### Calculated volume per atom and density of crystals of space group R3m that contain nickel

For 11 crystals of space group R3m that contain nickel, the table gives the volume per atom and density as calculated with PET-OMat-S in UPET. The formula gives the mean atomic mass, so no calculation enters it.

| crystal | volume per atom (Å³) | mean atomic mass (u) | density (g/cm³) |
|---|---|---|---|
| Ga2NiO4 | 10.654 | 37 | 5.84 |
| CoNiPdPtSi8 | 14.623 | 54 | 6.09 |
| Ti4CrFe2Ni | 13.201 | 52 | 6.51 |
| Al2Ni2Cu3 | 12.356 | 52 | 6.95 |
| Mn2NiAgSb2 | 19.766 | 87 | 7.28 |
| InNi2BiSb2 | 22.147 | 114 | 8.56 |
| FeCoNi2 | 11.222 | 58 | 8.59 |
| FeCo2Ni | 11.033 | 58 | 8.74 |
| NiCuAgSn | 15.564 | 87 | 9.30 |
| Mn2NiAuBi2 | 21.431 | 131 | 10.12 |
| CoNiPt2Si2 | 13.871 | 94 | 11.25 |

The table shows a tendency for mean atomic mass and density to rise together. One departure is seen for InNi2BiSb2, whose mean atomic mass of 114 u is higher than the 87 u of NiCuAgSn, while its density of 8.56 g/cm³ is lower than the 9.30 g/cm³ of NiCuAgSn. With a volume per atom of 22.147 Å³ against 15.564 Å³, InNi2BiSb2 spreads its mass over more space than NiCuAgSn does. That is why it is less dense even with the heavier atoms. A further case is Mn2NiAgSb2, which has a higher mean atomic mass than FeCoNi2 (87 u and 58 u) but a density that is lower than the one for FeCoNi2 (7.28 g/cm³ versus 8.59 g/cm³). A larger volume per atom explains why Mn2NiAgSb2 falls behind FeCoNi2 in density despite heavier atoms. The volumes per atom are 19.766 Å³ for Mn2NiAgSb2 and 11.222 Å³ for FeCoNi2. Of all crystals in the table, CoNiPt2Si2 has the highest density (11.25 g/cm³) and Ga2NiO4 the lowest (5.84 g/cm³).